### Films with (11-20) faces that contain selenium: electron affinity, ionisation energy and band gap

This table holds electron affinity, ionisation energy and band gap of 11 films with (11-20) faces that contain selenium. Each value is an HSE06@PBE result from GPAW 26.7.0. All crystals were relaxed with PBE first.

```json
[
  {"crystal": "ZnCdTeSe(11-20)", "crystal structure": "R3m", "film": "8.8 Å", "electron affinity (eV)": 3.85, "ionisation energy (eV)": 6.014, "band gap (eV)": 2.17},
  {"crystal": "RbLuSe2(11-20)", "crystal structure": "R-3m", "film": "4.2 Å", "electron affinity (eV)": 2.24, "ionisation energy (eV)": 5.655, "band gap (eV)": 3.42},
  {"crystal": "Ge2SnTeSe2(11-20)", "crystal structure": "P3m1", "film": "4.2 Å", "electron affinity (eV)": 3.74, "ionisation energy (eV)": 5.279, "band gap (eV)": 1.54},
  {"crystal": "SnPbSeS(11-20)", "crystal structure": "R3m", "film": "12.8 Å", "electron affinity (eV)": 3.50, "ionisation energy (eV)": 4.836, "band gap (eV)": 1.34},
  {"crystal": "MgZnSe2(11-20)", "crystal structure": "P3m1", "film": "8.3 Å", "electron affinity (eV)": 3.45, "ionisation energy (eV)": 6.644, "band gap (eV)": 3.19},
  {"crystal": "Cd3TeSe2(11-20)", "crystal structure": "P3m1", "film": "9.0 Å", "electron affinity (eV)": 4.11, "ionisation energy (eV)": 6.054, "band gap (eV)": 1.95},
  {"crystal": "Zn3Se2S(11-20)", "crystal structure": "P3m1", "film": "8.0 Å", "electron affinity (eV)": 3.58, "ionisation energy (eV)": 6.570, "band gap (eV)": 2.99},
  {"crystal": "Cd2TeSe(11-20)", "crystal structure": "P3m1", "film": "4.5 Å", "electron affinity (eV)": 3.37, "ionisation energy (eV)": 6.236, "band gap (eV)": 2.86},
  {"crystal": "Cd2HgSeS2(11-20)", "crystal structure": "P3m1", "film": "8.6 Å", "electron affinity (eV)": 4.42, "ionisation energy (eV)": 6.386, "band gap (eV)": 1.97},
  {"crystal": "MgCdSe2(11-20)", "crystal structure": "P3m1", "film": "4.3 Å", "electron affinity (eV)": 3.38, "ionisation energy (eV)": 6.804, "band gap (eV)": 3.42},
  {"crystal": "MgZnSeS(11-20)", "crystal structure": "P3m1", "film": "4.0 Å", "electron affinity (eV)": 3.04, "ionisation energy (eV)": 7.137, "band gap (eV)": 4.10}
]
```

Band gap and electron affinity tend to move in opposite directions. A larger band gap usually comes with a smaller electron affinity. ZnCdTeSe(11-20) and SnPbSeS(11-20) go against this. ZnCdTeSe(11-20) has the larger band gap (2.17 eV against 1.34 eV), yet its electron affinity is larger: 3.85 eV against 3.50 eV. Also against the tendency: MgZnSe2(11-20) has a larger band gap than Cd2TeSe(11-20) (3.19 eV and 2.86 eV), while its electron affinity is larger (3.45 eV and 3.37 eV).